I computed the density and maximum atomic spin moment of 14 crystals of space group R-3m at the rev-vdW-DF2 level with VASP, and the table below summarizes the values. The mean atomic mass in the table is not a result of the calculations but follows directly from the chemical formula.

```
crystal   density (g/cm³)  max. spin moment of an atom (μB)  mean atomic mass (u)
Mn3Te4              7.146                               3.0                 96.46
CoI2                6.495                               0.9                104.24
Na2Co3F8            3.666                               2.7                 28.83
MnBi2Te4            7.386                               4.2                140.47
VSeS                4.890                               0.5                 53.99
Li2Mn3F8            3.200                               4.5                 25.44
CoBi2Se4            7.758                               0.9                113.25
Li2Co3F8            3.796                               2.7                 26.36
NiCl2               3.683                               1.4                 43.20
MnBi2Se4            7.129                               4.2                112.68
CuCl2               3.785                               0.5                 44.82
Li2Ni3F8            3.858                               1.7                 26.30
MnBi2S4             6.097                               4.3                 85.88
O                   1.485                               0.8                 16.00
```

Averaged over the 5 crystals that contain manganese, the maximum atomic spin moment is 4.0 μB. For the remaining crystals, the mean is 1.3 μB. The densities show no clear dependence on the maximum atomic spin moments in this table.